# Crystals of space group P2_1/m: lattice parameter b, volume per atom and density

The table below lists lattice parameter b, volume per atom and density for 11 crystals of space group P2_1/m, calculated with GFN1-xTB in tblite. The mean atomic mass column is derived from the formula and was not calculated.

```
crystal   b (Å)  mean atomic mass (u)  volume per atom (Å³)  density (g/cm³)
Ti3CN2    2.986                  30.6                 9.422              5.4
BeGa2O4   3.036                  30.4                11.766              4.3
Si2GeN4   3.001                  26.4                11.834              3.7
HfSi2N4   3.079                  41.5                12.828              5.4
ZrSi2N4   3.136                  29.1                12.847              3.8
AlB3P2N2  2.995                  18.7                12.968              2.4
Si2PbN4   3.105                  45.6                13.731              5.5
NbMoS3    3.301                  57.0                17.181              5.5
Si3Sn     4.000                  50.7                23.760              3.5
Si2GeSn   4.163                  61.9                24.886              4.1
Ge3Sn     4.175                  84.1                26.054              5.4
```

Of all entries, Ge3Sn shows the largest volume per atom and Ti3CN2 the smallest: 26.054 Å³ against 9.422 Å³. Volume per atom generally follows lattice parameter b: crystals whose lattice parameter b is larger mostly have a larger volume per atom. Compare BeGa2O4 and AlB3P2N2: BeGa2O4 has the larger lattice parameter b (3.036 Å, 2.995 Å), yet its volume per atom of 11.766 Å³ is smaller than that of AlB3P2N2, 12.968 Å³. The 3 entries that contain tin have an average volume per atom of 24.900 Å³, compared with 12.822 Å³ for all other entries.